Listed below are 6 films that contain zirconium with their work function and density of states near the Fermi level. All values were calculated with PBE+rVV10L, using VASP. Geometries come from an earlier relaxation with PBEsol.

| crystal | crystal structure | film | work function (eV) | DOS within 0.2 eV of the Fermi level (states/eV per atom) |
|---|---|---|---|---|
| ZrC(110) | – | 8 Å, Zr at the surface | 3.61 | 0.5 |
| ZrN(10-10) | NiAs type | 8.2 Å | 4.05 | 0.4 |
| ZrSi2(001) | Cmcm | 9.1 Å | 4.41 | 0.3 |
| ZrCuSiP(100) | P4/nmm | 5.3 Å | 4.69 | 0.7 |
| Zr3Hf2C5(110) | – | 8 Å, Hf at the surface | 3.80 | 0.5 |
| ZrTiSi2(010) | Pmn2_1 | 20.1 Å | 2.75 | 0.5 |

In this set, the density of states near the Fermi level does not follow the work function in any clear way. At the top of the range in density of states near the Fermi level stands ZrCuSiP(100), with 0.7 states/eV per atom. At the bottom stands ZrSi2(001), with 0.3 states/eV per atom.